Calculated density, effective hole mass and effective electron mass across crystals that contain gallium

The table below lists density, effective hole mass and effective electron mass for 16 crystals that contain gallium, all calculated with r2SCAN+D3(BJ) in GPAW. These calculations say nothing about whether every crystal here can actually be made. Some are known only on paper.

| crystal | structure | density (g/cm³) | hole mass (mₑ) | electron mass (mₑ) |
|---|---|---|---|---|
| AlGaSeS | P3m1 | 3.7 | 0.487 | 0.5 |
| Al2GaAs2P | I-4m2 | 3.9 | 0.271 | 0.3 |
| AlGaIn2Te4 | P3m1 | 5.2 | 0.283 | 0.3 |
| GaP | R-3m | 4.1 | 0.236 | 0.3 |
| Ga2HgS4 | I-4 | 4.9 | 0.446 | 0.2 |
| Ga8TeSe6S | Cm | 5.0 | 0.319 | 0.2 |
| Ga4TeSe3 | Cm | 5.1 | 0.302 | 0.2 |
| Ga4As3P | Cm | 5.0 | 0.185 | 0.2 |
| Ga2HgSe4 | I-4 | 6.1 | 0.291 | 0.1 |
| Ga7InSe8 | P3m1 | 5.1 | 0.318 | 0.1 |
| Ga3InSe4 | P3m1 | 5.2 | 0.290 | 0.1 |
| Ga6In2Te3Se5 | P3m1 | 5.3 | 0.285 | 0.1 |
| GaInSe2 | P3m1 | 5.3 | 0.300 | 0.1 |
| GaIn3Se4 | Pm | 5.4 | 0.235 | 0.1 |
| AlGaCu2Se4 | I-4 | 5.2 | 0.353 | 0.1 |
| Ga2In6Te3Se5 | Pm | 5.5 | 0.215 | 0.1 |

Of all entries, Ga2HgSe4 has the highest density, at 6.1 g/cm³, and AlGaSeS the lowest, at 3.7 g/cm³. As a rule, crystals with a larger effective electron mass here have a lower density, though not every pair follows it. Look at AlGaIn2Te4 and Ga2HgS4 to see that the rule is not strict: AlGaIn2Te4 has a larger effective electron mass (0.3 mₑ against 0.2 mₑ), but a higher density (5.2 g/cm³ against 4.9 g/cm³).